The data set contains 7 crystals of space group P4/mmm that contain silver. For each, the volume per atom, degree of spin polarisation near the Fermi level and density of states near the Fermi level were calculated with PBEsol, using VASP.

| crystal | volume per atom (Å³) | degree of spin polarisation (%) | DOS within 0.2 eV of the Fermi level (states/eV per atom) |
|---|---|---|---|
| Co2AgIr | 13.0 | 54.5 | 1.22 |
| TiAgPt2 | 15.3 | 46.2 | 1.06 |
| Ca2CoAg | 21.3 | 62.9 | 0.99 |
| Mn6ZnAgN2 | 10.9 | 16.5 | 0.80 |
| LiGdAg2 | 20.6 | 9.7 | 0.71 |
| TiAl4Ag2Mo | 15.5 | 16.2 | 0.59 |
| Mn3Al5Ag2 | 14.0 | 27.5 | 0.45 |

- Within the table, the volume per atom is largest for Ca2CoAg, at 21.3 Å³, and smallest for Mn6ZnAgN2, at 10.9 Å³.
- These data do not suggest a clear dependence of the density of states near the Fermi level on the volume per atom.
- TiAgPt2 and TiAl4Ag2Mo have nearly the same volume per atom (15.3 Å³ and 15.5 Å³) but clearly different values of the density of states near the Fermi level (1.06 states/eV per atom and 0.59 states/eV per atom).